Crystals that contain tin: shear modulus, bulk modulus and formation energy

The table below lists shear modulus, bulk modulus and formation energy for 16 crystals that contain tin. All values are calculated, using PBEsol in the unnamed code.

| crystal | structure | shear modulus (GPa) | bulk modulus (GPa) | formation energy (eV/atom) |
|---|---|---|---|---|
| ThSn2O6 | P-31m | 65 | 166.63 | -2.400 |
| TiSiGeSnO8 | Imm2 | 121 | 232.23 | -2.268 |
| MoSnO4 | Cmmm | 88 | 210.89 | -1.720 |
| Sn9Pb3O16 | C222 | 14 | 50.46 | -1.220 |
| Ca6SiSnN2 | Fm-3m | 40 | 59.95 | -0.790 |
| Zr6AlSnC2 | Fm-3m | 56 | 145.60 | -0.614 |
| BaCuSn3 | I4mm | 26 | 55.55 | -0.458 |
| Sn4Te2SeS | P2/m | 31 | 52.29 | -0.362 |
| SrCdSnH2 | P3m1 | 28 | 41.05 | -0.342 |
| Pt7Sn | Fm-3m | 59 | 256.89 | -0.192 |
| AuSnSb | P2_13 | 24 | 82.69 | -0.151 |
| AuSn3 | Cu3Au type | 8 | 70.68 | 0.004 |
| Si8SnC3 | Cm | 86 | 126.67 | 0.148 |
| Si5GeSnC5 | Pm | 105 | 161.24 | 0.215 |
| Ge3Sn2C | P3m1 | 38 | 69.40 | 0.414 |
| SnC | zinc blende | 87 | 134.90 | 0.751 |

The formation energy ranges from -2.400 eV/atom for ThSn2O6 to 0.751 eV/atom for SnC. Sorting by formation energy doesn't put the bulk moduli in any clear order. Group the crystals by whether they contain oxygen. The 4 that do have a mean formation energy of -1.902 eV/atom. The others come to -0.115 eV/atom.